Below are mean nearest-neighbour distance, density and density of states near the Fermi level for 8 crystals of two elements. The values were computed with TM, using VASP. Unlike the other values, the mean atomic mass is not computed. It is derived from the formula.

| crystal | mean nearest-neighbour distance (Å) | density (g/cm³) | DOS within 0.2 eV of the Fermi level (states/eV per atom) | mean atomic mass (u) |
|---|---|---|---|---|
| Ni3Pt (Cu3Au type) | 2.549 | 13.2 | 1.4 | 93 |
| PtIr (R-3m) | 2.730 | 22.1 | 1.3 | 194 |
| NiMo3 (Pm-3n) | 2.498 | 10.1 | 1.1 | 87 |
| MnSi2 (P4/mmm) | 2.326 | 4.8 | 0.6 | 37 |
| HfBe2 (P6/mmm) | 2.336 | 8.5 | 0.5 | 66 |
| PtAs (NiAs type) | 2.605 | 12.9 | 0.5 | 135 |
| ReB3 (R-3m) | 1.832 | 10.1 | 0.3 | 55 |
| ZnS (rock salt) | 2.521 | 5.0 | 0.2 | 49 |

In most cases, the larger the mean nearest-neighbour distance, the higher the mean atomic mass. The tendency does not hold for ZnS and HfBe2. Although the mean nearest-neighbour distance of ZnS (2.521 Å) is larger than that of HfBe2 (2.336 Å), its mean atomic mass (49 u) is lower than that of HfBe2 (66 u). PtIr has the largest mean nearest-neighbour distance in the table (2.730 Å), ReB3 the smallest (1.832 Å).